The table gives calculated values for 10 films with (0001) faces. It shows the work function and density of states near the Fermi level. We used PBE in SIESTA for all of them. The relaxation of the structures was done beforehand, with PBEsol.

| crystal | crystal structure | film | work function (eV) | DOS within 0.2 eV of the Fermi level (states/eV per atom) |
|---|---|---|---|---|
| Co3Si(0001) | P6_3/mmc | 3.9 Å | 4.77 | 2.40 |
| Ti(0001) | P6/mmm | 7.5 Å | 2.95 | 1.50 |
| Ti2O3(0001) | R-3c | 7.0 Å | 2.50 | 1.23 |
| Co(0001) | P6_3/mmc | 13.9 Å | 4.88 | 0.95 |
| Co2Pd(0001) | – | 12 Å, Pd at the surface | 4.98 | 0.87 |
| Ti3S4(0001) | P6_3/m | 6.7 Å | 4.50 | 0.80 |
| Zr3CN(0001) | R-3 | 15.8 Å | 4.12 | 0.68 |
| In3Ni2(0001) | P-3m1 | 10.6 Å | 3.91 | 0.45 |
| BaPb3(0001) | R-3m | 5.7 Å | 2.24 | 0.44 |
| CdAg3(0001) | P6_3/mmc | 9.5 Å | 4.36 | 0.43 |

The largest work function belongs to Co2Pd(0001), with 4.98 eV. The smallest work function belongs to BaPb3(0001), with 2.24 eV. The density of states near the Fermi level does not tell us much about the work function in this table. There is no clear pattern. The mean work function is 4.88 eV for the 3 crystals that contain cobalt. It is 3.51 eV for the other crystals.